### Crystals that contain ruthenium: density and mean nearest-neighbour distance

The density and mean nearest-neighbour distance in this table come from PET-OMat-S calculations in UPET 0.3.1 and cover 13 crystals that contain ruthenium. The mean atomic mass is not a calculated result. It follows from the formula. Calculations of this kind don't show whether all of these crystals can be made. Some of them exist only on paper.

```
crystal	density (g/cm³)	mean atomic mass (u)	mean nearest-neighbour distance (Å)
NiRu3Si4 (Pm)	7.40	59	2.4044
Al4CoRhRu2 (Cmmm)	7.47	59	2.5559
Fe2Co3Ru (P4/mmm)	9.15	65	2.4562
PdRuGe2 (Pmn2_1)	9.33	88	2.4921
RuPbO3 (Imma)	9.39	71	2.1205
Ta2Al3Ru3 (Pmmm)	10.21	93	2.6662
Ta3Al3Ru2 (Pmm2)	10.83	103	2.6742
IrRuSiGe (P2_1)	11.31	99	2.4023
AlGaIrRu (P4mm)	11.74	97	2.5998
TaRu3 (P6_3/mmc)	13.57	121	2.7328
PtRu3 (Pmm2)	14.57	125	2.6787
Ni2Ir3Ru (P3m1)	16.43	133	2.5808
IrRu (Cmmm)	16.60	147	2.6877
```

Of all entries, IrRu has the highest density, at 16.60 g/cm³, and NiRu3Si4 has the lowest, at 7.40 g/cm³. On the whole, density rises with mean atomic mass in this table, with some exceptions. One exception is Ta3Al3Ru2: its mean atomic mass is higher than that of AlGaIrRu (103 u against 97 u), yet its density is lower (10.83 g/cm³ against 11.74 g/cm³). I would have expected Ta3Al3Ru2 to be denser than AlGaIrRu, given its heavier atoms. Its volume per atom is larger, though (15.836 Å³ against 13.789 Å³), and with density equal to mean atomic mass over volume per atom, that explains the result. Of the entries, 4 contain iridium. Their mean density is 14.02 g/cm³, while the other crystals come to 10.21 g/cm³.